Volume per atom and density of crystals of space group Cmcm that contain phosphorus

The table below holds 7 crystals of space group Cmcm that contain phosphorus. Its columns give the volume per atom and density. The values come from calculations with PBE in VASP. Unlike the other columns, the mean atomic mass is not computed. It is taken from the formula.

| crystal | mean atomic mass (u) | volume per atom (Å³) | density (g/cm³) |
|---|---|---|---|
| BiP | 119.98 | 26.3 | 7.6 |
| SbP | 76.37 | 24.1 | 5.3 |
| P | 30.97 | 23.5 | 2.2 |
| InP | 72.90 | 22.5 | 5.4 |
| CdP | 71.69 | 21.2 | 5.6 |
| P2Te | 63.18 | 20.6 | 5.1 |
| BP | 20.89 | 13.3 | 2.6 |

BiP has the largest volume per atom here, 26.3 Å³. BP has the smallest, 13.3 Å³. Crystals with a higher mean atomic mass mostly have a larger volume per atom as well. This is a tendency, not a strict rule. One exception is CdP against P. CdP has the higher mean atomic mass (71.69 u against 30.97 u). Yet its volume per atom is smaller: 21.2 Å³ against 23.5 Å³.